All values in the table were calculated with PBE using the unnamed code. They cover the transverse speed of sound, maximum zone-centre phonon frequency without LO shift, bulk modulus and shear modulus of 11 crystals that contain tin. Synthesisability is outside the scope of these calculations, and some entries are hypothetical.

| crystal | transverse speed of sound (km/s) | max. phonon at Γ, no LO shift (cm⁻¹) | bulk modulus (GPa) | shear modulus (GPa) |
|---|---|---|---|---|
| CuSn4 (Ccce) | 1.443 | 146 | 51.5 | 15 |
| SnS2 (Fd-3m) | 2.449 | 304 | 37.8 | 25 |
| Cu3Au5Sn8 (C2/m) | 1.582 | 189 | 74.9 | 25 |
| Li2SnF6 (P-31m) | 2.867 | 531 | 54.7 | 33 |
| Ge3Sn (P-4m2) | 2.558 | 243 | 50.9 | 34 |
| SnCO4 (P2_1) | 2.805 | 1136 | 60.8 | 35 |
| HgSnCO (R3m) | 2.330 | 566 | 97.9 | 46 |
| Si4GeSnN8 (Pm) | 4.492 | 1039 | 192.2 | 83 |
| SnO2 (P4_2/mnm) | 3.562 | 706 | 172.0 | 84 |
| SiSn3C4 (P-43m) | 4.042 | 672 | 142.8 | 100 |
| HfAl2SnO6 (P4/mmm) | 4.018 | 810 | 192.5 | 116 |

Si4GeSnN8 marks the upper end of the transverse speed of sound range with 4.492 km/s, and CuSn4 the lower end with 1.443 km/s. Across the table, transverse speed of sound and shear modulus largely rise together. The trend does not hold for Li2SnF6 compared with HgSnCO. With a transverse speed of sound of 2.867 km/s against 2.330 km/s, Li2SnF6 still has the lower shear modulus, 33 GPa against 46 GPa.